The table below lists gap between filled and empty levels and maximum atomic spin moment for 14 point defects in crystals that contain tantalum, calculated with PBE in VASP 6.6.1. Structural relaxation was done separately, with PBEsol, before these runs.

| crystal | crystal structure | defect | gap between filled and empty levels (eV) | max. spin moment of an atom (μB) |
|---|---|---|---|---|
| LiTaO3 | R3c | Ru-doped, cell of 40 atoms | 0.740 | 1.88 |
| NaLiTaNbO6 | R3 | Ta vacancy, cell of 39 atoms | 0.000 | 0.81 |
| Li5TaO5 | C2/m | W-doped, cell of 66 atoms | 0.107 | 0.71 |
| Li2TaNbO6 | R3 | Mo-doped, cell of 40 atoms | 0.000 | 0.64 |
| TaCu3S4 | P-43m | Ni-doped, cell of 32 atoms | 0.000 | 0.60 |
| Y2TaNbO8 | C2 | far pair of N dopants, cell of 24 atoms | 0.292 | 0.49 |
| ScTaO4 | I-4m2 | N-doped, cell of 30 atoms | 0.625 | 0.48 |
| Ta2O5 | Cmmm | 10% N, +0.8% biaxial strain in the (001) plane | 0.940 | 0.46 |
| TaNbAl2O8 | Cm | Al vacancy (site 1 of 2), cell of 35 atoms | 0.030 | 0.44 |
| ScTaPb2O6 | Amm2 | In-doped, cell of 40 atoms | 0.289 | 0.40 |
| Ta3NbO10 | Amm2 | As-doped, cell of 28 atoms | 0.829 | 0.35 |
| LiTa2AgO6 | R3 | Ta vacancy (site 2 of 2), cell of 39 atoms | 0.000 | 0.30 |
| TaNbAl2N4O2 | P1 | Si-doped, cell of 30 atoms | 0.664 | 0.18 |
| Ba2LaTaO6 | R-3 | Ba vacancy, cell of 39 atoms | 0.000 | 0.17 |

Across these crystals, maximum atomic spin moment and gap between filled and empty levels vary without a clear connection.